Calculated with SevenNet-l3i5 in SevenNet, the mean nearest-neighbour distance and surface energy of 14 films with (100) faces are collected in the table below.

```
crystal          crystal structure    film  mean nearest-neighbour distance (Å)  surface energy (J/m²)
Pb3TeSe2(100)                 Immm   9.6 Å                               3.0302                  0.191
Mg3Zn2O5(100)                 C2/m  13.1 Å                               2.0314                  2.239
RuO2(100)                   rutile   8.9 Å                               1.9319                  1.417
YScO3(100)                    C2/m  11.6 Å                               2.1368                  0.838
HfO2(100)                 P4_2/nmc   5.4 Å                               2.0682                  1.693
CoNiSi(100)                   Pnma   9.8 Å                               2.2850                  1.939
ErTaO4(100)                  I-4m2   4.0 Å                               1.9654                  0.594
Al2Ga3AsP4(100)               Imm2   7.9 Å                               2.3577                  0.756
Ti2O3(100)                    Pnma   7.8 Å                               1.9807                  0.717
ZrTiO4(100)                  I-4m2   5.9 Å                               1.9125                  0.657
MoAs(100)                     Pnma  12.1 Å                               2.5213                  1.815
TiNbSi3Ge(100)                  C2   6.3 Å                               2.5912                  1.682
TiO2(100)                   rutile   9.3 Å                               1.8540                  0.624
TaVO4(100)                    Cmmm   9.9 Å                               1.9326                  1.298
```

Mean nearest-neighbour distance and surface energy do not appear to be related in any clear way here. With a mean nearest-neighbour distance of 1.9319 Å for RuO2(100) and 1.9654 Å for ErTaO4(100), the two are close in mean nearest-neighbour distance. Their surface energies, 1.417 J/m² and 0.594 J/m², are not.